# Maximum zone-centre phonon frequency without LO shift, minimum optical phonon frequency and density of crystals that contain magnesium

Below are 8 crystals that contain magnesium with their maximum zone-centre phonon frequency without LO shift, minimum optical phonon frequency and density. All values were calculated with PBE using GPAW 26.7.0.

| crystal | structure | max. phonon at Γ, no LO shift (cm⁻¹) | min. optical phonon at Γ (cm⁻¹) | density (g/cm³) |
|---|---|---|---|---|
| Mg2FeH6 | Fm-3m | 1915.16 | 208.0 | 2.8 |
| MgCuS2 | P-4m2 | 337.51 | 99.5 | 3.1 |
| Li2MgHg | Heusler | 324.99 | 118.6 | 5.5 |
| LiMg | WC type | 307.99 | 147.8 | 1.2 |
| MgZnSe2 | R3m | 282.39 | 53.9 | 4.1 |
| MgZnSe2 | Pmc2_1 | 280.79 | 49.7 | 4.1 |
| MgHgSe2 | R3m | 260.05 | 34.5 | 5.5 |
| MgIn3 | Cu3Au type | 151.13 | 59.1 | 6.1 |

- Of all entries, MgIn3 has the highest density, at 6.1 g/cm³, and LiMg the lowest, at 1.2 g/cm³.
- As a rule, a higher density goes with a lower maximum zone-centre phonon frequency without LO shift, though not in every case.
- MgCuS2 and LiMg do not fit. The density is higher for MgCuS2 (3.1 g/cm³ against 1.2 g/cm³), while the maximum zone-centre phonon frequency without LO shift of MgCuS2 is higher (337.51 cm⁻¹ against 307.99 cm⁻¹).